For 10 crystals of space group P6/mmm I ran PET-OMat-S calculations in UPET to get the volume per atom and elastic constant C33. The values are in the table.

```
crystal,volume per atom (Å³),C33 (GPa)
TiCo6Si6,11.7,486
TiFe6Si6,12.0,372
Al2Mo,15.2,380
La2Zn3Ni4Ge3,16.7,160
Ti,17.1,259
LaYCo6Sn4,17.9,263
La2Al3Ga3Pd4,18.8,181
ThCu2,19.4,103
LaRu3Pb2,21.4,240
Hf4Sn3,22.3,209
```

Where the volume per atom is larger, the elastic constant C33 is usually lower. The rule is not strict. Compare LaRu3Pb2 and La2Zn3Ni4Ge3. The volume per atom of LaRu3Pb2 is larger (21.4 Å³ against 16.7 Å³), and still its elastic constant C33 is higher (240 GPa against 160 GPa). The volume per atom runs from 11.7 Å³ for TiCo6Si6 up to 22.3 Å³ for Hf4Sn3. Taking only the 3 crystals that contain titanium, I get a mean volume per atom of 13.6 Å³. The others give 18.8 Å³.